Here 6 point defects in crystals that contain oxygen are compared by their maximum gap near the Fermi level and maximum atomic spin moment, each value calculated with r2SCAN as implemented in the unnamed plane-wave code. The crystal structures used here had previously been relaxed with r2SCAN+rVV10.

| crystal | crystal structure | defect | max. gap near the Fermi level (eV) | max. spin moment of an atom (μB) |
|---|---|---|---|---|
| MgO | rock salt | Mg vacancy, cell of 53 atoms | 5.667 | 0.2 |
| MoO3 | P2_1/m | N-doped, cell of 32 atoms | 1.471 | 0.6 |
| NiIClO8 | R3 | N-doped, cell of 33 atoms | 1.205 | 1.7 |
| CrO3 | Ama2 | Cr vacancy, cell of 31 atoms | 1.181 | 0.5 |
| CuSiO3 | Pmma | Sn-doped, cell of 30 atoms | 1.171 | 0.7 |
| HgO | P3_221 | 8.33% Co | 0.370 | 2.5 |

At the top of the range stands the Mg vacancy in MgO, with a maximum gap near the Fermi level of 5.667 eV. At the bottom stands HgO with 8.33% Co, with 0.370 eV. Next, set maximum gap near the Fermi level against maximum atomic spin moment. On the whole, the crystals with a larger maximum gap near the Fermi level are those with a smaller maximum atomic spin moment. N-doped MoO3 runs against this trend. Its maximum gap near the Fermi level is larger than that of the Cr vacancy in CrO3 (1.471 eV against 1.181 eV), yet its maximum atomic spin moment is larger (0.6 μB against 0.5 μB).